How potassium vacancies differ in outward shift of the neighbours, maximum shift of a host atom and maximum gap near the Fermi level

Collected below are 7 potassium vacancies and their outward shift of the neighbours, maximum shift of a host atom and maximum gap near the Fermi level, each value the result of a PBE calculation in Quantum ESPRESSO.

```
crystal   crystal structure                                               defect  mean outward shift of neighbours (Å)  max. shift of a host atom (Å)  max. gap near the Fermi level (eV)
K3Mn2Cl7             I4/mmm           K vacancy (12-fold site), cell of 23 atoms                                  0.02                            0.1                                 1.0
K2TaNbO6             P4/mmm                          K vacancy, cell of 29 atoms                                  0.02                            0.1                                 1.8
KAuF4                I4/mcm                          K vacancy, cell of 23 atoms                                  0.11                            0.2                                 2.4
CsK3Cl4               Pm-3m                          K vacancy, cell of 31 atoms                                  0.22                            0.2                                 4.9
KNbO3                  Amm2                          K vacancy, cell of 29 atoms                                  0.02                            0.1                                 2.3
K3BrCl2               P-6m2  K vacancy (next to 3 Br and 3 Cl), cell of 23 atoms                                  0.16                            0.4                                 4.7
KTaO3      cubic perovskite                          K vacancy, cell of 34 atoms                                  0.02                            0.0                                 2.2
```

Where the maximum gap near the Fermi level is larger, the outward shift of the neighbours is mostly larger too. Among the 3 crystals that contain chlorine, the mean maximum gap near the Fermi level is 3.5 eV. For all the others it is 2.2 eV.